## Maximum zone-centre phonon frequency without LO shift and elastic constant C12 across crystals of space group I4/m

For each of 10 crystals of space group I4/m, the table shows the maximum zone-centre phonon frequency without LO shift and elastic constant C12. These are calculated values (PET-OMat-S, UPET 0.3.1).

| crystal | max. phonon at Γ, no LO shift (cm⁻¹) | C12 (GPa) |
|---|---|---|
| LuSc4N5 | 553.7 | 91 |
| YSc4N5 | 552.8 | 89 |
| Al2TeSe4 | 400.9 | -11 |
| Au4W | 139.2 | 144 |
| Li4MoO4 | 716.3 | 65 |
| B2Te5 | 623.7 | 0 |
| Co4Rh | 225.5 | 83 |
| Hf5CN4 | 605.8 | 145 |
| Ba2CuWSe6 | 219.7 | 37 |
| Ba2LaVO6 | 727.1 | 94 |

The maximum zone-centre phonon frequency without LO shift does not follow the elastic constant C12 in any clear way. Au4W and Hf5CN4 have nearly the same elastic constant C12 (144 GPa and 145 GPa) but clearly different maximum zone-centre phonon frequency without LO shift (139.2 cm⁻¹ and 605.8 cm⁻¹).